### Crystals that contain carbon: densities of states near the Fermi level

Below are 15 crystals that contain carbon with their densities of states near the Fermi level. We computed them with r2SCAN, using GPAW. Before the calculations, the structures were relaxed with PBEsol. The column with mean atomic mass needs no calculation. The formula fixes it.

| crystal | DOS within 0.2 eV of the Fermi level (states/eV per atom) | mean atomic mass (u) |
|---|---|---|
| Ge3Sn4C (Amm2) | 0.14 | 88 |
| CrMoC2S2 (P2/m) | 0.45 | 39 |
| HfTaC2 (P-3m1) | 0.26 | 96 |
| TiTaNbC3 (Imm2) | 0.30 | 60 |
| TiMoC2 (Pmm2) | 0.75 | 42 |
| ZrTiWC (P-6m2) | 0.80 | 84 |
| TiTaC2 (P4/mmm) | 0.28 | 63 |
| NbSiC2 (P6_3mc) | 0.39 | 36 |
| Si3C (R3m) | 0.19 | 24 |
| CdNi3C (Pm-3m) | 0.78 | 60 |
| WC (wurtzite) | 0.23 | 98 |
| Ti4AlInC2 (P-6m2) | 0.29 | 45 |
| SiC (NiAs type) | 0.09 | 20 |
| Ti2InC (P6_3/mmc) | 0.28 | 56 |
| HfC (rock salt) | 0.12 | 95 |

We see no clear link between the mean atomic mass and the density of states near the Fermi level here.